Below are minimum direct gaps of 16 crystals that contain barium. None of the values is measured. They were computed in GPAW 26.7.0 with LDA. These calculations start from structures relaxed with r2SCAN. The formula determines the mean atomic mass. No calculation was involved.

| crystal | structure | mean atomic mass (u) | minimum direct gap (eV) |
|---|---|---|---|
| Ba4Ti3O10 | Cmce | 50.17 | 2.0 |
| Ba2BrN | R-3m | 92.14 | 1.0 |
| BaSrZr2O6 | Imm2 | 50.34 | 3.5 |
| BaMg2P2 | P-3m1 | 49.58 | 1.6 |
| Ba2ZnWO6 | Fm-3m | 61.99 | 3.1 |
| Ba4Te3S | Pm-3m | 120.52 | 1.5 |
| KBaGeO3F | P-6m2 | 45.15 | 2.7 |
| BaO2 | I4/mmm | 56.44 | 1.9 |
| Ba2TiSnO6 | P4mm | 53.72 | 3.0 |
| Ba3Nb2PbO9 | P6_3/mmc | 63.27 | 2.8 |
| Ba2LaNbO6 | C2/m | 60.25 | 3.2 |
| BaLi2O2 | I4_1/amd | 36.64 | 2.7 |
| BaCaTi2O6 | Pmm2 | 36.91 | 2.2 |
| BaMg2N2 | P-3m1 | 42.79 | 1.2 |
| BaGa2Te4 | Cccm | 112.45 | 0.6 |
| BaCaSO | Cmcm | 56.37 | 2.0 |

The largest minimum direct gap belongs to BaSrZr2O6, at 3.5 eV. The smallest belongs to BaGa2Te4, at 0.6 eV. In this set, the minimum direct gap does not follow the mean atomic mass in any clear way.